Calculations with PET-MAD-S 1.6+D3(BJ), run in UPET, gave the Debye temperature and maximum zone-centre phonon frequency without LO shift of 12 crystals of four elements, which are listed in the table. Whether all of these crystals can be made was not settled by these calculations. Some of them exist only on paper.

```
crystal,structure,elastic Debye temperature (K),"max. phonon at Γ, no LO shift (cm⁻¹)"
Sc2Al2GaN5,R-3m,915.5,757.5
YScInN3,Imm2,594.6,544.2
LiWBiO6,Imma,458.0,970.4
Al5SbAs3P,Imm2,374.4,425.6
GaInAsN,P3m1,322.6,646.2
ZnAlInS4,I-4,315.8,448.9
BaScGeH,P-6m2,306.1,843.9
BeCdSeS,R3m,303.1,606.9
Al3GaBiAs3,R3m,300.4,379.0
NaIn2AgS4,C2/m,253.8,296.8
AlGaIn3Sb5,Cm,215.7,313.6
Zn4Hg4Te5S3,P3m1,179.9,320.2
```

The Debye temperature ranged from 179.9 K for Zn4Hg4Te5S3 to 915.5 K for Sc2Al2GaN5, so these two crystals had the lowest and the highest Debye temperature in the set. On the whole, the Debye temperature was higher where the maximum zone-centre phonon frequency without LO shift was higher, although the tendency was not strict. The tendency did not hold for BaScGeH and YScInN3. Although the maximum zone-centre phonon frequency without LO shift of BaScGeH was higher (843.9 cm⁻¹, compared with 544.2 cm⁻¹), its Debye temperature came out lower (306.1 K, compared with 594.6 K). A further deviation appeared when BeCdSeS was compared with Al5SbAs3P. The Debye temperature of BeCdSeS came out lower (303.1 K against 374.4 K), although BeCdSeS had the higher maximum zone-centre phonon frequency without LO shift (606.9 cm⁻¹ against 425.6 cm⁻¹). We compared the 3 crystals that contain nitrogen with the rest: their mean Debye temperature was 610.9 K, compared with 300.8 K for the others.